# Isotopically pure lattice thermal conductivity at 300 K and bulk modulus for a set of crystals that contain antimony

The following table covers 10 crystals that contain antimony. The isotopically pure lattice thermal conductivity at 300 K and bulk modulus given there were calculated in the unnamed code with PBEsol.

```
crystal	structure	lattice thermal conductivity at 300 K, single isotopes (W/(m K))	bulk modulus (GPa)
In6SbAs3P2	P3m1	9	56
GaIn3Sb4	Pmm2	9	44
AlGa3Sb2As2	Cmm2	22	59
Al2In2SbAs3	Amm2	14	58
Ga6Sb2AsP3	P3m1	17	67
AlIn2SbAs2	Cm	11	55
Al2Ga2SbAs3	Amm2	24	65
GaIn6Sb7	R3m	9	44
Ga7InSb8	F-43m	17	50
AlGaSbP	P3m1	26	66
```

Taking separately the 6 crystals that contain indium, I find a mean bulk modulus of 51 GPa, compared with 64 GPa for the other crystals. The isotopically pure lattice thermal conductivity at 300 K and the bulk modulus tend to rise together: crystals with a higher isotopically pure lattice thermal conductivity at 300 K mostly show a higher bulk modulus. This does not hold for Al2Ga2SbAs3 and Ga6Sb2AsP3. The isotopically pure lattice thermal conductivity at 300 K of Al2Ga2SbAs3 is higher, at 24 W/(m K) against 17 W/(m K), but its bulk modulus is lower, at 65 GPa against 67 GPa. The tendency does not hold for Ga7InSb8 and In6SbAs3P2 either. Of these two, Ga7InSb8 has the higher isotopically pure lattice thermal conductivity at 300 K (17 W/(m K) versus 9 W/(m K)), and yet its bulk modulus of 50 GPa is lower than that of In6SbAs3P2, which is 56 GPa.